For 14 crystals of three elements, the elastic constant C44 and elastic constant C11 were calculated with PET-MAD-S 1.6+D3(BJ), using UPET, and are collected in the following table.

```
crystal  structure  C44 (GPa)  C11 (GPa)
Al2AsP         R3m         38        143
CaMoN2    P6_3/mmc        163        435
Al2CS          R3m         50        231
GaAlAs2       P3m1         32        129
CdHg4S5        R3m         10         78
Hg3SeS2       P3m1         10         70
HfSiSe      P4/nmm         93        228
Sc4GaN5     I4/mmm        168        431
ZrPI          P3m1         11         98
AgBiF4        R-3m         19        132
MgSiO3         R-3        112        460
Hg2SeS       P-4m2         19         75
V3Al3N8       R-3m        122        401
LiBiBr4       R-3m         15         41
```

The elastic constant C11 and the elastic constant C44 broadly rise together: the crystals with a higher elastic constant C11 mostly have a higher elastic constant C44. This does not hold for CdHg4S5 and LiBiBr4. The elastic constant C11 of CdHg4S5 is higher (78 GPa against 41 GPa), but its elastic constant C44 is lower, at 10 GPa against 15 GPa.

Another case of this kind is given by ZrPI and Hg2SeS. The elastic constant C11 of ZrPI is higher, at 98 GPa against 75 GPa, but the elastic constant C44 of ZrPI is lower, with 11 GPa compared with 19 GPa for Hg2SeS. The 3 crystals that contain nitrogen have a mean elastic constant C44 of 151 GPa, and the others one of 37 GPa.